A computational survey of Fermi velocity and density of states near the Fermi level in crystals that contain copper

For 10 crystals that contain copper, the Fermi velocity and density of states near the Fermi level were determined by calculation. The method was LDA and the code was Elk. The crystal structures had previously been relaxed with PBEsol. The column for mean atomic mass is taken from the formula and is not a result of the calculations.

| crystal | structure | mean Fermi velocity (×10⁵ m/s) | DOS within 0.2 eV of the Fermi level (states/eV per atom) | mean atomic mass (u) |
|---|---|---|---|---|
| Zr2CoCu | Pm | 2.3 | 0.901 | 76.23 |
| CuPt3 | Cmmm | 5.1 | 0.816 | 162.20 |
| LaCu2Si | R-3m | 4.7 | 0.583 | 73.52 |
| Al2CoCu | P4/mmm | 4.6 | 0.525 | 44.11 |
| CuRuBC | Amm2 | 3.5 | 0.448 | 46.86 |
| CuSe | P4_2/mmc | 7.6 | 0.338 | 71.26 |
| CuSn | NiAs type | 11.6 | 0.329 | 91.13 |
| CuAgPdSn | F-43m | 10.2 | 0.326 | 99.14 |
| Al2NiCu | Heusler | 10.4 | 0.225 | 44.05 |
| LiAl2Cu | Heusler | 8.9 | 0.221 | 31.11 |

Of the crystals considered, CuSn has the highest Fermi velocity, at 11.6 ×10⁵ m/s, whereas Zr2CoCu has the lowest, at 2.3 ×10⁵ m/s. In broad terms, the density of states near the Fermi level tends to be lower where the Fermi velocity is higher. CuPt3 and CuRuBC run counter to this tendency. The Fermi velocity of CuPt3 (5.1 ×10⁵ m/s) exceeds that of CuRuBC (3.5 ×10⁵ m/s), whereas the density of states near the Fermi level of CuPt3 (0.816 states/eV per atom) is higher than that of CuRuBC (0.448 states/eV per atom).